# Calculated energy above the bulk, density of states near the Fermi level and work function for sheets that contain molybdenum

This table gives 13 sheets that contain molybdenum with their energy above the bulk, density of states near the Fermi level and work function, calculated in GPAW 26.7.0 with PBE+D3(BJ).

| crystal | form | energy above the bulk (J/m²) | DOS within 0.2 eV of the Fermi level (states/eV per atom) | work function (eV) |
|---|---|---|---|---|
| ZrMo2S6 | 2 layers | 0.6 | 0.59 | 6.02 |
| TiMoSe4 | 2 layers | 0.6 | 0.55 | 5.56 |
| TiMoS4 | single layer | 0.6 | 0.55 | 6.11 |
| MoSO | single layer | 0.6 | 0.52 | 5.16 |
| HfMoS4 | single layer | 0.5 | 0.51 | 6.16 |
| ReMoS4 | 3 layers | 0.6 | 0.46 | 4.45 |
| NbMoSe2S2 | 2 layers | 0.6 | 0.45 | 5.69 |
| ReMoSe4 | single layer | 0.6 | 0.43 | 4.32 |
| ZrMoTe2Se2 | single layer | 0.5 | 0.42 | 4.77 |
| Ta2ReMoS8 | single layer | 0.6 | 0.35 | 5.46 |
| MoTe2 | 2 layers | 0.6 | 0.31 | 4.45 |
| CrMoGe2Te6 | 2 layers | 0.5 | 0.29 | 4.83 |
| WMoTe4 | 4 layers | 0.6 | 0.26 | 4.41 |

HfMoS4 has the largest work function at 6.16 eV. ReMoSe4 has the smallest work function at 4.32 eV. Crystals with a higher density of states near the Fermi level mostly have a larger work function, with some exceptions.

Compare ReMoS4 and Ta2ReMoS8. ReMoS4 has a higher density of states near the Fermi level (0.46 states/eV per atom vs 0.35 states/eV per atom), but its work function is smaller: 4.45 eV vs 5.46 eV. Work function averages 5.58 eV over the 7 crystals that contain sulfur and 4.72 eV over the remaining ones.